This table lists the change in volume per atom, gap between filled and empty levels and distance to the site's neighbours of 12 point defects in crystals that contain calcium. The values were calculated with r2SCAN+D3(BJ)-ATM in the unnamed code.

```
crystal      crystal structure                      defect  change in volume (%)  gap between filled and empty levels (eV)  mean distance to neighbours (Å)
CaPdBN                  P4/nmm   O-doped, cell of 32 atoms                -0.463                                      0.00                           1.3757
CaTa4O11                P6_322  Nb-doped, cell of 32 atoms                 0.043                                      3.86                           1.9900
Ca2SnO4                   Pbam  Cd-doped, cell of 28 atoms                 0.972                                      0.09                           2.2109
CaWO4                   I4_1/a  Mg-doped, cell of 24 atoms                -4.102                                      4.33                           2.3284
CaF2                  fluorite  Hf-doped, cell of 24 atoms                -0.644                                      0.28                           2.3291
CaAl2O4                 P2_1/m  Sc-doped, cell of 28 atoms                -1.043                                      0.42                           2.3772
CaClF                 P6_3/mmc  La-doped, cell of 24 atoms                 2.184                                      0.00                           2.3920
Ca3Zn2Cu2P4              P-3m1  Sb-doped, cell of 33 atoms                 2.715                                      0.05                           2.5044
CaO                  rock salt  As-doped, cell of 32 atoms                 5.917                                      0.00                           2.6404
CaCdGeP2                P6_3mc  Sr-doped, cell of 40 atoms                 0.869                                      0.00                           2.9954
Ca3SnO                   Pm-3m  Ge-doped, cell of 40 atoms                -0.852                                      0.13                           3.3502
Ca3SiO                    Imma  Bi-doped, cell of 40 atoms                 0.809                                      0.00                           3.3993
```

Most crystals with a larger change in volume per atom show a smaller gap between filled and empty levels. This does not have to hold for every pair. Comparing Cd-doped Ca2SnO4 and O-doped CaPdBN shows an exception. The change in volume per atom is larger for Cd-doped Ca2SnO4 (0.972 %) than for O-doped CaPdBN (-0.463 %). The gap between filled and empty levels, however, is larger for Cd-doped Ca2SnO4 (0.09 eV) than for O-doped CaPdBN (0.00 eV). Another case is Nb-doped CaTa4O11 compared with Ge-doped Ca3SnO. Here Nb-doped CaTa4O11 has 0.043 % for the change in volume per atom and Ge-doped Ca3SnO has -0.852 %. For the gap between filled and empty levels, the value of Nb-doped CaTa4O11 is 3.86 eV and that of Ge-doped Ca3SnO is 0.13 eV. This means that Nb-doped CaTa4O11 has the larger change in volume per atom but a larger gap between filled and empty levels.